The Poisson's ratio and maximum zone-centre phonon frequency without LO shift of crystals of space group Cmmm

Below are calculated values for 17 crystals of space group Cmmm. The table gives the Poisson's ratio and maximum zone-centre phonon frequency without LO shift, computed with r2SCAN in VASP. The mean atomic mass column is not computed. It is fixed by the chemical formula.

| crystal | mean atomic mass (u) | Poisson's ratio | max. phonon at Γ, no LO shift (cm⁻¹) |
|---|---|---|---|
| TiSiO4 | 23.32 | 0.2522 | 872.3 |
| SiGeO4 | 27.45 | 0.2336 | 906.0 |
| Si2GeSnO8 | 31.29 | 0.2533 | 893.2 |
| ScNbO4 | 33.64 | 0.2966 | 803.8 |
| TiSi | 37.98 | 0.3304 | 368.0 |
| VAl | 38.96 | 0.2845 | 339.7 |
| GeSnO4 | 42.56 | 0.2799 | 808.2 |
| GeSn3O8 | 46.40 | 0.2919 | 788.8 |
| NbAl | 59.94 | 0.2925 | 320.8 |
| AlMo | 61.47 | 0.2972 | 368.0 |
| VMo | 73.45 | 0.3617 | 278.0 |
| Al3Pd5 | 76.63 | 0.3268 | 358.6 |
| NbMo | 94.43 | 0.3573 | 246.1 |
| TaSi | 104.52 | 0.2792 | 401.2 |
| Al3Pt5 | 132.04 | 0.3375 | 374.3 |
| TaMo | 138.45 | 0.3493 | 218.6 |
| HfW | 181.17 | 0.3496 | 155.3 |

Of all crystals in the table, VMo has the highest Poisson's ratio and SiGeO4 the lowest. As a tendency, the Poisson's ratio is lower in crystals whose maximum zone-centre phonon frequency without LO shift is higher. Al3Pt5 and NbAl break the tendency. With 374.3 cm⁻¹, Al3Pt5 has a higher maximum zone-centre phonon frequency without LO shift than NbAl, which has 320.8 cm⁻¹. Yet the Poisson's ratio of Al3Pt5, 0.3375, is higher than that of NbAl, 0.2925.